# Calculated ionisation energy, electron affinity and minimum direct gap for films with (110) faces

Here are 7 films with (110) faces. For each one the table gives the ionisation energy, electron affinity and minimum direct gap. These are calculated values, from HSE06@PBE runs in GPAW. Before these calculations, each crystal structure had been relaxed with r2SCAN.

| crystal | crystal structure | film | ionisation energy (eV) | electron affinity (eV) | minimum direct gap (eV) |
|---|---|---|---|---|---|
| CsKF2(110) | P4/mmm | 8.6 Å | 6.88 | 0.67 | 6.208 |
| SrF2(110) | fluorite | 12.2 Å | 8.26 | 0.79 | 7.470 |
| Li2S(110) | antifluorite | 16.1 Å | 6.12 | 1.65 | 4.474 |
| SrS(110) | rock salt | 12.7 Å | 4.83 | 1.70 | 3.137 |
| SnC(110) | zinc blende | 7.2 Å, H-capped | 5.01 | 2.10 | 2.974 |
| AlN(110) | zinc blende | 10.8 Å | 6.47 | 2.59 | 4.106 |
| SnSeS(110) | Imma | 10.6 Å | 6.38 | 5.02 | 1.363 |

The ionisation energy ranges from 4.83 eV for SrS(110) to 8.26 eV for SrF2(110). Here ionisation energy and minimum direct gap mostly rise together. A higher ionisation energy usually comes with a larger minimum direct gap. Compare SnSeS(110) and SrS(110). SnSeS(110) has the higher ionisation energy, 6.38 eV against 4.83 eV. But its minimum direct gap, 1.363 eV, is smaller than the 3.137 eV of SrS(110).